### Calculated volume per atom and formation energy of crystals that contain hafnium

In the table below, 9 crystals that contain hafnium are listed together with their volume per atom and formation energy, which were calculated with r2SCAN using GPAW.

| crystal | volume per atom (Å³) | formation energy (eV/atom) |
|---|---|---|
| SrHfO3 (cubic perovskite) | 14.01 | -3.609 |
| HfTiPb2O6 (R3m) | 13.38 | -2.628 |
| Hf2Ge (I4/mcm) | 19.24 | -0.722 |
| HfTiSi2Ge2 (C2) | 15.94 | -0.419 |
| HfTa4C5 (Immm) | 11.36 | -0.827 |
| Hf2SiC (Pmmn) | 15.74 | -0.728 |
| HfTa2Si6 (C222) | 14.96 | -0.463 |
| HfTaIr6 (Fm-3m) | 15.09 | -0.799 |
| ZrHf3Nb2N6 (P3m1) | 11.39 | -1.643 |

Hf2Ge is found to have the largest volume per atom in the table (19.24 Å³), while HfTa4C5 has the smallest (11.36 Å³). Crystals with a higher formation energy mostly have a larger volume per atom as well. This does not hold for HfTa4C5 and SrHfO3. The formation energy of HfTa4C5 is higher (-0.827 eV/atom against -3.609 eV/atom), but its volume per atom is smaller (11.36 Å³ against 14.01 Å³).

The calculations do not establish that every crystal listed can be made. Some are hypothetical and exist only on paper.